### Point defects in crystals that contain vanadium, calculated maximum atomic spin moment and gap between filled and empty levels

The table below lists the maximum atomic spin moment and gap between filled and empty levels of 13 point defects in crystals that contain vanadium, calculated at the PBEsol level with VASP 6.6.1.

\begin{tabular}{lrrrr}
\hline
crystal & crystal structure & defect & max. spin moment of an atom (μB) & gap between filled and empty levels (eV) \\
\hline
V2CoO6 & C2/m & Co-on-V antisite, cell of 27 atoms & 2.545 & 0.00 \\
BiVO4 & I4\_1/a & V vacancy, cell of 23 atoms & 0.147 & 0.00 \\
Mg2VGaP4 & I-4 & Ga vacancy, cell of 31 atoms & 0.954 & 0.00 \\
ZrVF6 & Fm-3m & Zr-on-V antisite, cell of 32 atoms & 2.516 & 0.00 \\
K2V2MnO7 & P-42\_1m & V vacancy, cell of 23 atoms & 3.840 & 0.00 \\
CaV2O6 & C2/m & W-doped, cell of 27 atoms & 0.255 & 0.00 \\
ScV2AgO7 & C2 & Mo-doped, cell of 33 atoms & 0.413 & 0.00 \\
V2Pb3O8 & C2 & Bi-doped, cell of 26 atoms & 0.238 & 0.00 \\
VCu3Se4 & P-43m & H interstitial, cell of 33 atoms & 0.731 & 0.02 \\
Ca2VO3 & C2/m & Ti-doped, cell of 48 atoms & 2.277 & 0.10 \\
Lu2NbVO8 & I-4 & Eu-doped, cell of 24 atoms & 5.971 & 0.16 \\
TiVO3 & R3c & Mg-doped, cell of 40 atoms & 1.740 & 0.16 \\
VZn2AsO7 & Cm & N-doped, cell of 33 atoms & 0.495 & 0.36 \\
\hline
\end{tabular}

The maximum atomic spin moment and the gap between filled and empty levels do not appear to be related in any consistent way here.